**Outward shift of the neighbours, maximum shift of a host atom and defect formation energy for a set of point defects in crystals that contain tellurium**

For 10 point defects in crystals that contain tellurium, the outward shift of the neighbours, maximum shift of a host atom and defect formation energy below were computed with SevenNet-0+D3(BJ) using SevenNet.

| crystal | crystal structure | defect | mean outward shift of neighbours (Å) | max. shift of a host atom (Å) | defect formation energy (eV) |
|---|---|---|---|---|---|
| WMoTe2S2 | P3m1 | Mo-on-W antisite, cell of 24 atoms | 0.001 | 0.048 | -0.274 |
| Ga2TeSe | P-6m2 | Te-on-Se antisite, cell of 32 atoms | 0.082 | 0.089 | 0.414 |
| Ga2In2TeSe3 | R3m | Te-on-Se antisite (site 3 of 3), cell of 32 atoms | 0.085 | 0.093 | 0.386 |
| Sb2Te3 | R-3m | Sb-on-Te antisite (3-fold site), cell of 35 atoms | -0.083 | 0.111 | 0.810 |
| Bi3SbTe6 | R3m | Te vacancy (site 2 of 6), cell of 29 atoms | -0.081 | 0.136 | 1.299 |
| AlInHgTe4 | I-4 | Al-on-In antisite, cell of 35 atoms | -0.171 | 0.171 | -0.222 |
| Sc2TeSe2 | – | Te vacancy, sheet, cell of 34 atoms | 0.169 | 0.172 | 1.638 |
| BiSbTe3 | Cm | Bi vacancy (site 2 of 3), cell of 39 atoms | -0.062 | 0.237 | 1.389 |
| W4Te3S5 | Pm | S-on-W antisite (site 2 of 4), cell of 24 atoms | 0.103 | 0.260 | 4.240 |
| MgTe | wurtzite | Mg vacancy, cell of 35 atoms | -0.299 | 0.319 | 2.198 |

These data show no clear trend of outward shift of the neighbours with maximum shift of a host atom.